Using VASP and the r2SCAN method, we computed the defect formation energy and maximum gap near the Fermi level for 8 point defects in crystals that contain lead, and the table gathers them in one place.

```
crystal      crystal structure                                             defect  defect formation energy (eV)  max. gap near the Fermi level (eV)
PbS                  rock salt                  Pb interstitial, cell of 33 atoms                           3.5                                0.60
CaMo2PbO8                  I-4                  Cu interstitial, cell of 25 atoms                           3.1                                1.35
CdPbTeSe                   R3m                       Pb vacancy, cell of 27 atoms                           2.0                                0.80
Mg3Pb4Se4S3                R3m         Pb vacancy (site 1 of 4), cell of 41 atoms                           1.9                                0.89
SnPb4Te3Se2                R3m         Pb vacancy (site 2 of 4), cell of 29 atoms                           1.9                                1.02
Sn4PbTe5                I4/mmm         Sn vacancy (site 2 of 2), cell of 29 atoms                           1.1                                0.47
CdPb4Te4S                  R3m  Cd-on-Pb antisite (site 1 of 4), cell of 30 atoms                           0.3                                0.81
Pb6SeS5                   P2/m   Se-on-S antisite (site 3 of 3), cell of 24 atoms                           0.0                                0.64
```

Among these crystals, no consistent link between the defect formation energy and the maximum gap near the Fermi level stands out. No crystal here exceeds the Cu interstitial in CaMo2PbO8 in maximum gap near the Fermi level, which reaches 1.35 eV, and none falls below the Sn vacancy in Sn4PbTe5, at 0.47 eV.

The defects considered here are neutral, and their energies refer to atoms exchanged with the pure elements.